### Point defects in crystals that contain copper: density of states near the Fermi level and distance to the site's neighbours

We calculated the density of states near the Fermi level and distance to the site's neighbours of 7 point defects in crystals that contain copper with r2SCAN+D3(BJ), using the unnamed plane-wave code, and the results are listed below.

```json
[
  {"crystal": "CuAuSn2", "crystal structure": "P312", "defect": "16.7% Ag", "DOS within 0.4 eV of the Fermi level (states/eV per atom)": 0.3, "mean distance to neighbours (Å)": 2.84},
  {"crystal": "SrCu4As2", "crystal structure": "R-3m", "defect": "Se-doped, cell of 28 atoms", "DOS within 0.4 eV of the Fermi level (states/eV per atom)": 0.2, "mean distance to neighbours (Å)": 2.49},
  {"crystal": "Al4CuPt", "crystal structure": "R-3m", "defect": "Ge-doped, cell of 24 atoms", "DOS within 0.4 eV of the Fermi level (states/eV per atom)": 0.3, "mean distance to neighbours (Å)": 2.51},
  {"crystal": "Cu4O3", "crystal structure": "I4_1/amd", "defect": "16.7% N", "DOS within 0.4 eV of the Fermi level (states/eV per atom)": 0.3, "mean distance to neighbours (Å)": 1.87},
  {"crystal": "Y3ScCu4", "crystal structure": "Im-3m", "defect": "Ca-doped, cell of 32 atoms", "DOS within 0.4 eV of the Fermi level (states/eV per atom)": 0.6, "mean distance to neighbours (Å)": 3.12},
  {"crystal": "Al4Cu15", "crystal structure": "P4/mmm", "defect": "25% Zn", "DOS within 0.4 eV of the Fermi level (states/eV per atom)": 0.3, "mean distance to neighbours (Å)": 2.55},
  {"crystal": "SrCu5", "crystal structure": "P6/mmm", "defect": "16.7% Zr", "DOS within 0.4 eV of the Fermi level (states/eV per atom)": 0.4, "mean distance to neighbours (Å)": 3.05}
]
```

On the whole, a larger distance to the site's neighbours goes with a higher density of states near the Fermi level in this table. Expect some exceptions. Compare Se-doped SrCu4As2 with Cu4O3 with 16.7% N: Se-doped SrCu4As2 has a larger distance to the site's neighbours (2.49 Å versus 1.87 Å), and still its density of states near the Fermi level of 0.2 states/eV per atom is lower than the 0.3 states/eV per atom of Cu4O3 with 16.7% N.